## Calculated mean nearest-neighbour distance, Young's modulus and elastic constant C12 of crystals with the rock-salt structure

The following table summarizes the mean nearest-neighbour distance, Young's modulus and elastic constant C12 of 16 crystals with the rock-salt structure, as calculated with UPET 0.3.1 at the PET-OMat-S level.

```
crystal  mean nearest-neighbour distance (Å)  Young's modulus (GPa)  C12 (GPa)
NaBr                                    3.02                   29.4         11
HfB                                     2.41                  221.8         35
YS                                      2.76                   75.4         30
CdTe                                    3.07                   52.5         23
YP                                      2.84                  137.2         27
SnTe                                    3.20                   53.9          7
ScTe                                    2.95                   59.8         23
LiH                                     2.00                   89.1         16
PbO                                     2.63                   94.3         56
ZnTe                                    2.89                   70.2         33
NiH                                     1.86                  161.8        175
TaC                                     2.24                  452.4        151
InN                                     2.36                  225.9        109
GeS                                     2.72                   93.9         15
TbO                                     2.42                  190.1         37
NiO                                     2.11                  230.7        102
```

Of all entries, NiH shows the highest elastic constant C12 (175 GPa) and SnTe the lowest (7 GPa). A higher Young's modulus is generally accompanied by a higher elastic constant C12, although the trend is not strict. An exception is found for GeS and ZnTe. The Young's modulus of GeS is higher (93.9 GPa against 70.2 GPa), yet its elastic constant C12 is lower (15 GPa against 33 GPa). For HfB and InN, the Young's modulus is practically identical, at 221.8 GPa and 225.9 GPa, whereas the elastic constant C12 differs markedly, at 35 GPa and 109 GPa.